Crystals that contain silver and their computed density and mean nearest-neighbour distance

The values of density and mean nearest-neighbour distance below were calculated, not measured. They cover 15 crystals that contain silver and were obtained with SevenNet-l3i5 in SevenNet 0.13.0. Unlike the other columns, the mean atomic mass follows from the formula and was not calculated.

```
crystal      structure  mean atomic mass (u)  density (g/cm³)  mean nearest-neighbour distance (Å)
TaNbAg2O6          R-3                    59             7.74                               2.0992
CuAgGeS3            Cm                    57             4.54                               2.3033
Ag2GeS3         Cmc2_1                    64             4.62                               2.3350
Cs2YAgF6         Fm-3m                    58             4.62                               2.4519
AlAgTeS             C2                    74             4.69                               2.4777
K2VAgS4           Fddd                    46             2.77                               2.5112
Cu3Ag2Se4        P-43m                    80             6.02                               2.5269
Ni3CuAg2Sn2       Pmm2                    87             9.49                               2.6477
Mg3Ag2P2Se      P4/mmm                    54             4.80                               2.6949
InCuAg2Au          R3m                   118            10.91                               2.8055
InCuAgPt          Pmmm                   120            12.06                               2.8058
Ag4Au4Sn          Imm2                   149            13.19                               2.9230
RbAgCl2          P-3m1                    66             3.79                               2.9825
RbIn6Ag4         P-6m2                   110             7.16                               2.9964
GdAgPb        P6_3/mmc                   157            10.19                               3.0192
```

The mean nearest-neighbour distance and the mean atomic mass tend to rise together. One exception involves K2VAgS4 and TaNbAg2O6. Of the two, K2VAgS4 has the larger mean nearest-neighbour distance, 2.5112 Å to 2.0992 Å. Its mean atomic mass, at 46 u, is lower than the 59 u of TaNbAg2O6. The largest mean nearest-neighbour distance belongs to GdAgPb. The smallest belongs to TaNbAg2O6.